# Calculated Young's modulus and mean nearest-neighbour distance of crystals of space group I4/mmm

Here 8 crystals of space group I4/mmm are set side by side by their Young's modulus and mean nearest-neighbour distance. Every value was computed with PBE using VASP.

```
crystal,Young's modulus (GPa),mean nearest-neighbour distance (Å)
Y2ScAlN4,306.1,2.277
Sc2GaN3,326.5,2.175
Zr3CN2,401.4,2.303
Ni,207.6,2.482
Na4MgTe2Br2,34.9,2.871
CaGe2,46.3,2.866
Cs2CdCl4,19.0,2.899
MnSi2,305.7,2.427
```

In most cases, the crystals with the larger mean nearest-neighbour distance turn out to be the ones with the lower Young's modulus. The comparison between Zr3CN2 and Y2ScAlN4 breaks the pattern. The mean nearest-neighbour distance is 2.303 Å for Zr3CN2 and 2.277 Å for Y2ScAlN4, but the Young's modulus of Zr3CN2, 401.4 GPa, is higher than the 306.1 GPa found for Y2ScAlN4. Sc2GaN3 has the smallest mean nearest-neighbour distance in the table (2.175 Å), and Cs2CdCl4 the largest (2.899 Å).